The table lists the maximum gap near the Fermi level and distance to the site's neighbours of 9 point defects in crystals that contain gallium. All values were calculated with PBE in VASP 6.6.1.

```
crystal     crystal structure                      defect  max. gap near the Fermi level (eV)  mean distance to neighbours (Å)
Mg2ScGa3O8                 Cm  Ge-doped, cell of 28 atoms                                2.22                           1.8924
Al3GaIn2N6                 Cm  Ge-doped, cell of 36 atoms                                1.18                           1.9192
GaAlN2                     Cm  Ge-doped, cell of 32 atoms                                2.46                           1.9659
ScGaO3                    R3c                     8.33% N                                2.03                           2.1438
ScGaCu2O4               P-3m1  Sn-doped, cell of 32 atoms                                0.57                           2.1539
Al5GaAs3P3                 Cm  Sb-doped, cell of 24 atoms                                1.12                           2.6014
GaTlSeS                     –             11.1% Cd, sheet                                0.46                           2.6446
Al2GaInP4                  Pm  Pb-doped, cell of 32 atoms                                0.69                           2.6514
Al2GaSb2As               Imm2  Sn-doped, cell of 30 atoms                                0.24                           2.8120
```

Where the distance to the site's neighbours is larger, the maximum gap near the Fermi level is usually smaller. The tendency does not hold for Ge-doped GaAlN2 and Ge-doped Mg2ScGa3O8. With 1.9659 Å, Ge-doped GaAlN2 has a larger distance to the site's neighbours than Ge-doped Mg2ScGa3O8 (1.8924 Å), while its maximum gap near the Fermi level, 2.46 eV, is larger than that of Ge-doped Mg2ScGa3O8 (2.22 eV). The range of maximum gap near the Fermi level runs from 0.24 eV for Sn-doped Al2GaSb2As up to 2.46 eV for Ge-doped GaAlN2. The distance to the site's neighbours of Ge-doped Mg2ScGa3O8 (1.8924 Å) is close to that of Ge-doped Al3GaIn2N6 (1.9192 Å). Their maximum gap near the Fermi level, however, differs clearly, at 2.22 eV against 1.18 eV.